Shear modulus and Debye temperature of crystals of space group R3m

For 11 crystals of space group R3m, the shear modulus and Debye temperature given here were computed with SevenNet-0, using SevenNet.

| crystal | shear modulus (GPa) | elastic Debye temperature (K) |
|---|---|---|
| YSc2Al2N5 | 76.3 | 614.55 |
| Zr2Hf2NbN5 | 89.9 | 443.74 |
| ZnCd3TeSe3 | 13.7 | 172.93 |
| GdY2Fe9 | 34.8 | 287.92 |
| Cd3PbTe4 | 7.6 | 115.19 |
| CaPt3PbO8 | 37.9 | 289.63 |
| ZrMoCN | 48.3 | 372.42 |
| ZnCdO2 | 25.6 | 285.40 |
| Ge9Sn | 10.1 | 161.47 |
| Al4SbAs2P | 26.3 | 315.34 |
| Al2In2SbAs3 | 20.0 | 227.14 |

The shear modulus ranges from 7.6 GPa for Cd3PbTe4 to 89.9 GPa for Zr2Hf2NbN5. The shear modulus and the Debye temperature move largely in step, and a higher Debye temperature is found mostly among the crystals whose shear modulus is higher. Among the crystals that break the pattern are Zr2Hf2NbN5 and YSc2Al2N5, where a higher shear modulus for Zr2Hf2NbN5 (89.9 GPa against 76.3 GPa) goes with a lower Debye temperature (443.74 K against 614.55 K). Separating out the 3 crystals that contain nitrogen gives a mean shear modulus of 71.5 GPa for that group and 22.0 GPa for the remainder.